We used SevenNet with SevenNet-l3i5+D3(BJ) to calculate the elastic constant C12 and density of 17 crystals that contain oxygen. The table shows the values.

```
crystal      structure  C12 (GPa)  density (g/cm³)
RbTlO           P4/nmm         18            5.307
GaNO4              I-4         19            3.674
Sr2SiCO6           R32         55            3.361
Nb2Mo2O11         R-3m         62            3.822
Sr2ScNbO6       P4/mmm         78            5.019
NbInSiGeO8       I-4m2         82            5.353
BaZrO3          I4/mcm         89            6.070
ZrHfPb2O6          R3m         95            8.838
AgSbO2            P4mm         96            7.681
ZnSnO2          P4/nmm        111            5.978
Rb3Ta3B2O12      P-62m        120            6.191
LaLuNb2O8          I-4        121            6.673
ScZr2TaO8          I-4        144            6.606
HfZn2SiO6           R3        175            7.139
LaScTaNbO8         I-4        192            6.447
LuScO3            R-3c        207            6.796
LuYO3             R-3c        524            7.497
```

The elastic constant C12 tends to be higher in crystals whose density is higher. An exception is ZrHfPb2O6. Its density is higher than that of LaScTaNbO8 (8.838 g/cm³ against 6.447 g/cm³), but its elastic constant C12 is lower: 95 GPa against 192 GPa.

At 524 GPa, the elastic constant C12 of LuYO3 is the highest in the set. The elastic constant C12 of RbTlO is the lowest, at 18 GPa. For the 3 crystals that contain lutetium, the mean elastic constant C12 is 284 GPa, against 95 GPa for the rest.